The table below lists the change in volume per atom and distance to the site's neighbours of 8 point defects in crystals that contain ruthenium, all calculated with PET-OMat-S in UPET 0.3.1.

| crystal | crystal structure | defect | change in volume (%) | mean distance to neighbours (Å) |
|---|---|---|---|---|
| PtRu | R-3m | Ag-doped, +1% biaxial strain in the (0001) plane, cell of 32 atoms | 0.4 | 2.8050 |
| TaAlRu2 | P4/mmm | 12.5% Ge | 0.1 | 2.6561 |
| NiRuSi2 | P2_1 | Zn-doped, −2% biaxial strain in the (001) plane, cell of 32 atoms | 1.0 | 2.6599 |
| RuO2 | rutile | 25% Co | -3.7 | 1.9374 |
| RuGe | P2_13 | In-doped, cell of 32 atoms | 2.0 | 2.8834 |
| LiRuN | P6_3mc | Os-doped, +1.6% biaxial strain in the (0001) plane, cell of 24 atoms | -0.4 | 1.8979 |
| Ru2B3 | P6_3/mmc | Ni-doped, cell of 40 atoms | -0.6 | 2.1435 |
| SrRu2O6 | P-31m | Mn-doped, cell of 27 atoms | -0.8 | 1.9290 |

The change in volume per atom ranges from -3.7 % for RuO2 with 25% Co up to 2.0 % for In-doped RuGe. On the whole, crystals with a larger distance to the site's neighbours also have a larger change in volume per atom, though the trend is not strict. One exception is RuO2 with 25% Co against Os-doped LiRuN: RuO2 with 25% Co has the larger distance to the site's neighbours (1.9374 Å against 1.8979 Å), yet its change in volume per atom is smaller, at -3.7 % compared with -0.4 %.